The change in volume per atom and distance to the site's neighbours of point defects in crystals that contain tin

Calculations with PET-OMat-S in UPET provide the change in volume per atom and distance to the site's neighbours of 16 point defects in crystals that contain tin, which are set out in the table below.

```
crystal     crystal structure                      defect  change in volume (%)  mean distance to neighbours (Å)
Ge5Sn3                     Pm                    8.33% Sb                  0.55                             2.76
HfSnO4                P-42_1m  In-doped, cell of 24 atoms                  1.35                             2.18
Ge3Sn                   P-3m1   P-doped, cell of 32 atoms                 -1.61                             2.54
Cu2ZnSnS4               I-42m  Pd-doped, cell of 32 atoms                 -1.55                             2.35
BaSnO3       cubic perovskite  Tl-doped, cell of 40 atoms                 -0.39                             3.02
Ge15Sn                     Cm   P-doped, cell of 32 atoms                 -0.36                             2.47
Si2Ge2SnC                  Cm   P-doped, cell of 36 atoms                  2.97                             2.45
Si5Ge5Sn2                  Pm   P-doped, cell of 24 atoms                 -0.13                             2.54
Sn                    diamond  As-doped, cell of 32 atoms                 -0.53                             2.78
SnPb3TeSe3                 Cm  Sb-doped, cell of 32 atoms                 -0.42                             3.12
Si7Ge6Sn                  R3m   B-doped, cell of 42 atoms                 -2.02                             2.17
FeSn                   P6/mmm  Sb-doped, cell of 36 atoms                  0.17                             2.65
MnCo2Sn               Heusler                    12.5% Ga                 -1.63                             2.51
SiSn                     R-3m                      25% Al                 -5.71                             2.62
SnPb3Se4                 R-3m  Ga-doped, cell of 32 atoms                 -1.28                             3.05
HfSi2SnO8               I-4m2   V-doped, cell of 48 atoms                 -1.00                             2.15
```

The change in volume per atom offers little guidance as to the distance to the site's neighbours here, since the two show no clear connection across the table. The largest change in volume per atom in the table is found for P-doped Si2Ge2SnC, namely 2.97 %, and the smallest for SiSn with 25% Al, namely -5.71 %.